The table below gives the volume per atom and density of 13 crystals of four elements, which I calculated with PBEsol in GPAW 26.7.0.

```
crystal,structure,volume per atom (Å³),density (g/cm³)
LaAl2BiO6,P4_2/mcm,10.80,7.7
Hf2TiSnO8,Immm,11.92,7.6
BaTiSi3O9,P-6c2,13.51,3.6
Ti5Nb2NiSi8,Pm,14.56,5.1
TaNb2Al7Cu2,Cm,15.25,6.2
Pd3Pt2Si3Ge2,P3m1,16.65,9.4
Hf3TiSi2Ge2,Fmmm,17.08,9.5
Si5Ge5PbC,Cm,20.67,4.8
ZnSn2Pb3Se6,P4mm,26.26,7.4
Al2GaInTe4,I222,27.27,5.7
SnPb4Se4S,C2/m,27.28,7.9
Zn2Cd2Te3S,Cm,28.24,5.7
Zn2BeHg3Te6,Cm,30.01,6.9
```

The volume per atom ranges from 10.80 Å³ for LaAl2BiO6 to 30.01 Å³ for Zn2BeHg3Te6. In this set, knowing the volume per atom of a crystal tells little about its density. For reference, density equals mean atomic mass divided by volume per atom. When the mass is given in u and the volume in Å³, the quotient times 1.6605 is the density in g/cm³.